Table of maximum atomic spin moments for 11 crystals of space group I4/m. The calculations were done in FLEUR with PBE. All geometries had been relaxed with PBEsol before this step. The column for mean atomic mass is just taken from the formula, no calculation involved.

| crystal | mean atomic mass (u) | max. spin moment of an atom (μB) |
|---|---|---|
| MnCrFe8Si2B4 | 40.8 | 1.954 |
| Ca2HfRuO6 | 45.6 | 1.246 |
| Sr2NbRuO6 | 46.5 | 0.652 |
| Sr2RuSnO6 | 49.1 | 1.205 |
| CoCu4 | 62.6 | 1.462 |
| ZrRuPb2O6 | 70.3 | 1.220 |
| RuSnPb2O6 | 73.0 | 1.177 |
| VW4N5 | 85.6 | 1.656 |
| CoAg4 | 98.1 | 1.780 |
| Ag4Ru | 106.5 | 1.162 |
| CoAu4 | 169.4 | 1.858 |

The maximum atomic spin moment runs from 0.652 μB for Sr2NbRuO6 up to 1.954 μB for MnCrFe8Si2B4. We see no clear connection between maximum atomic spin moment and mean atomic mass for these crystals. The maximum atomic spin moment climbs steadily down the group: CoCu4 1.462 μB, CoAg4 1.780 μB, CoAu4 1.858 μB.